**Table of band gap, lattice parameter a and density for crystals of space group Fm-3m that contain oxygen**

For 9 crystals of space group Fm-3m that contain oxygen I computed the band gap, lattice parameter a and density with LDA. The calculations were carried out in SIESTA, and the table summarizes the results.

\begin{tabular}{lrrr}
\hline
crystal & band gap (eV) & a (Å) & density (g/cm³) \\
\hline
TaPb2BiO6 & 0.519 & 8.455 & 9.9 \\
LiInW2O6 & 0.000 & 7.785 & 8.2 \\
CaMoPb2O6 & 1.641 & 8.180 & 7.8 \\
Ba2LiReO6 & 1.858 & 7.968 & 7.4 \\
Cs2NbSbO6 & 1.038 & 8.174 & 7.0 \\
Rb2NbBiO6 & 0.000 & 8.204 & 6.8 \\
Sr2AlSbO6 & 2.027 & 7.722 & 6.1 \\
WSeO6 & 0.000 & 7.350 & 6.0 \\
Ca2TiSiO6 & 2.497 & 7.340 & 4.2 \\
\hline
\end{tabular}

I find the largest lattice parameter a for TaPb2BiO6 (8.455 Å) and the smallest lattice parameter a for Ca2TiSiO6 (7.340 Å). I observe a general tendency for the lattice parameter a to be larger in crystals whose density is higher, with some exceptions. I find a departure from this tendency in LiInW2O6 and Rb2NbBiO6. The density is 8.2 g/cm³ for LiInW2O6 and 6.8 g/cm³ for Rb2NbBiO6, so it is higher for LiInW2O6, yet the lattice parameter a of LiInW2O6, 7.785 Å, is smaller than the 8.204 Å of Rb2NbBiO6.